Crystals with the rock-salt structure: minimum direct gaps

This table gives calculated values of minimum direct gaps for 8 crystals with the rock-salt structure. The calculations were done with HSE06 in VASP 6.6.1. Note for beginners: the structures were not relaxed with the same method. That step was done beforehand with r2SCAN. The mean atomic mass is fixed by the formula alone, so it does not depend on the calculations.

| crystal | mean atomic mass (u) | minimum direct gap (eV) |
|---|---|---|
| LaN | 76.5 | 0.807 |
| ZnS | 48.7 | 3.441 |
| CuBr | 71.7 | 3.642 |
| BeSe | 44.0 | 4.113 |
| NaI | 74.9 | 4.682 |
| SrO | 51.8 | 4.888 |
| CsI | 129.9 | 4.890 |
| CaO | 28.0 | 5.762 |

Sorting the table by mean atomic mass does not put the minimum direct gap into any recognisable order. The largest minimum direct gap in this table is that of CaO, 5.762 eV, while the smallest is that of LaN, 0.807 eV.